### Comparing crystals that contain boron by densities

This page gives calculated densities for 15 crystals that contain boron. The calculations were done in VASP at the r2SCAN level. The mean atomic mass in the table comes straight from the formula, not from the calculations.

```
crystal         structure  mean atomic mass (u)  density (g/cm³)
Pt3B             P6_3/mmc                149.01             16.6
BBi              P6_3/mmc                109.89              8.7
NiBTe3   cubic perovskite                 90.46              5.9
In3BAs4                Cm                 81.87              5.6
WB2                P6/mmm                 68.49             13.0
Ga3BAs4              Pmm2                 64.96              5.3
Zr2B               P6/mmm                 64.42              6.5
InB3As4              Amm2                 55.87              5.4
B6As                Pm-3m                 19.97              3.2
Si2B3               P-3m1                 17.72              3.2
MgB             CsCl type                 17.56              2.4
B6P                  R-3m                 13.69              2.6
ScB12               Fm-3m                 13.44              2.9
BN               wurtzite                 12.41              3.5
B5H9                 I4mm                  4.51              0.8
```

There is a rough trend that the density is higher where the mean atomic mass is higher. MgB and BN go the other way. Although the mean atomic mass of MgB (17.56 u) is higher than that of BN (12.41 u), the density of MgB (2.4 g/cm³) is lower than that of BN (3.5 g/cm³). With a volume per atom of 11.97 Å³ against 5.91 Å³ for BN, the atoms of MgB are spread out enough to make it the less dense of the two, despite their higher mass. NiBTe3 and WB2 are a further case. With a mean atomic mass of 90.46 u against 68.49 u, NiBTe3 has the higher mean atomic mass, and still its density is lower: 5.9 g/cm³ for NiBTe3, 13.0 g/cm³ for WB2. Although the atoms in NiBTe3 are heavier than those in WB2, NiBTe3 is less dense because each atom takes up more space: 25.55 Å³ compared with 8.78 Å³. In terms of density, B5H9 sits at the low end with 0.8 g/cm³ and Pt3B at the high end with 16.6 g/cm³.